# Computed in-plane Young's modulus and mean nearest-neighbour distance for sheets that contain boron

The in-plane Young's modulus and mean nearest-neighbour distance of 6 sheets that contain boron were computed with PET-OMat-S+D3(BJ). UPET 0.3.1 was used for all runs, and the table shows the results.

| crystal | in-plane Young's modulus (N/m) | mean nearest-neighbour distance (Å) |
|---|---|---|
| Al3BP4 | 67 | 2.06 |
| BSb | 80 | 2.14 |
| AlB3P4 | 94 | 1.92 |
| AlBP2 | 80 | 1.97 |
| BAs | 114 | 1.95 |
| BP | 129 | 1.85 |

Of all crystals in the table, BP has the highest in-plane Young's modulus and Al3BP4 the lowest. Crystals with a larger mean nearest-neighbour distance mostly have a lower in-plane Young's modulus. An exception to the trend: BSb has a larger mean nearest-neighbour distance than Al3BP4 (2.14 Å against 2.06 Å), but a higher in-plane Young's modulus (80 N/m against 67 N/m). The mean in-plane Young's modulus is 80 N/m for the 3 crystals that contain aluminium, and 108 N/m for the others.